**Volume per atom, lattice parameter b and density of crystals of space group Pmmn that contain carbon**

The table lists volume per atom, lattice parameter b and density for 13 crystals of space group Pmmn that contain carbon, calculated with r2SCAN in VASP 6.6.1. The formula alone gives the mean atomic mass. It is not a calculated result.

| crystal | volume per atom (Å³) | b (Å) | density (g/cm³) | mean atomic mass (u) |
|---|---|---|---|---|
| Zr2SiC | 16.277 | 5.1679 | 5.7 | 56 |
| Hf2SiC | 15.625 | 5.1097 | 10.5 | 99 |
| Nb2SiC | 14.247 | 4.8015 | 6.6 | 56 |
| Ti2SiC | 13.253 | 4.8454 | 4.3 | 34 |
| ZrHfC2 | 12.758 | 4.6731 | 9.6 | 73 |
| ZrNbC2 | 12.094 | 4.5998 | 7.1 | 52 |
| ScTaC2 | 11.740 | 4.5266 | 8.8 | 62 |
| ZrTiC2 | 11.679 | 4.5583 | 5.8 | 41 |
| OsC2 | 11.240 | 4.1443 | 10.6 | 71 |
| TaNbC2 | 11.207 | 4.4761 | 11.0 | 74 |
| TiTaC2 | 10.689 | 4.4118 | 9.8 | 63 |
| Ti2CN | 9.835 | 4.2776 | 5.1 | 30 |
| RuC2 | 9.623 | 4.2680 | 7.2 | 42 |

- Where the volume per atom is larger, the lattice parameter b is mostly larger as well.
- Compared with TiTaC2, OsC2 has the larger volume per atom (11.240 Å³ against 10.689 Å³), yet its lattice parameter b of 4.1443 Å is smaller than the 4.4118 Å of TiTaC2.
- Moving one element down its group does not shift the lattice parameter b in one direction: Ti2SiC 4.8454 Å, Zr2SiC 5.1679 Å, Hf2SiC 5.1097 Å.